## Calculated c-axis phonon-limited resistivity at 300 K and minimum optical phonon frequency of crystals of two elements

Calculated values (PBEsol, the unnamed code) of the c-axis phonon-limited resistivity at 300 K and minimum optical phonon frequency are tabulated for 8 crystals of two elements.

| crystal | c-axis phonon-limited resistivity at 300 K (μΩ cm) | min. optical phonon at Γ (cm⁻¹) |
|---|---|---|
| In2Ir (I4/mcm) | 25.9 | 64.5 |
| AgPd (WC type) | 3.1 | 81.1 |
| Y6O (P-31m) | 46.4 | 99.0 |
| W2Mo3 (I4/mmm) | 6.0 | 108.8 |
| Ag3Pd (I4/mmm) | 1.6 | 127.3 |
| Ta2Re3 (R-3m) | 13.3 | 140.6 |
| NiW (P4/mmm) | 20.8 | 174.4 |
| TiAl (P4/mmm) | 30.9 | 271.6 |

Of all entries, the minimum optical phonon frequency is highest for TiAl, at 271.6 cm⁻¹, and lowest for In2Ir, at 64.5 cm⁻¹. No clear relation between the minimum optical phonon frequency and the c-axis phonon-limited resistivity at 300 K is seen in this table.